The table below lists the mean nearest-neighbour distance, formation energy and density of 11 crystals of space group Pa-3, all calculated with LDA in GPAW 26.7.0. Volumes calculated with LDA tend to be slightly smaller than measured values, which makes the resulting densities slightly too high.

| crystal | mean nearest-neighbour distance (Å) | formation energy (eV/atom) | density (g/cm³) |
|---|---|---|---|
| CuS2 | 2.149 | -0.3048 | 4.7 |
| FeS2 | 2.185 | -0.9203 | 5.4 |
| RuS2 | 2.233 | -0.8568 | 6.4 |
| NiAs2 | 2.349 | -0.3111 | 7.6 |
| GeS2 | 2.421 | -0.1400 | 4.4 |
| PtAs2 | 2.435 | -0.5522 | 10.9 |
| PdAs2 | 2.439 | -0.3746 | 8.1 |
| SiSe2 | 2.491 | -0.0761 | 5.5 |
| FeTe2 | 2.520 | -0.3070 | 9.1 |
| AlSb | 2.621 | -0.0683 | 4.8 |
| SiSb2 | 2.729 | 0.1869 | 6.3 |

The largest mean nearest-neighbour distance in the table belongs to SiSb2 (2.729 Å), while CuS2 has the smallest (2.149 Å). Crystals with a higher formation energy tend to have a larger mean nearest-neighbour distance as well, although the relation is not strict. The comparison of CuS2 with PtAs2 runs against this pattern. Although CuS2 has a higher formation energy (-0.3048 eV/atom versus -0.5522 eV/atom), its mean nearest-neighbour distance of 2.149 Å is smaller than that of PtAs2 (2.435 Å). GeS2 and PdAs2 also do not follow the tendency. Of the two, GeS2 has the higher formation energy, -0.1400 eV/atom against -0.3746 eV/atom. Its mean nearest-neighbour distance, however, is smaller, at 2.421 Å against 2.439 Å for PdAs2. In the series NiAs2 2.349 Å, PdAs2 2.439 Å, PtAs2 2.435 Å, only one element changes, moving down a group of the periodic table, but the mean nearest-neighbour distance neither rises nor falls all the way.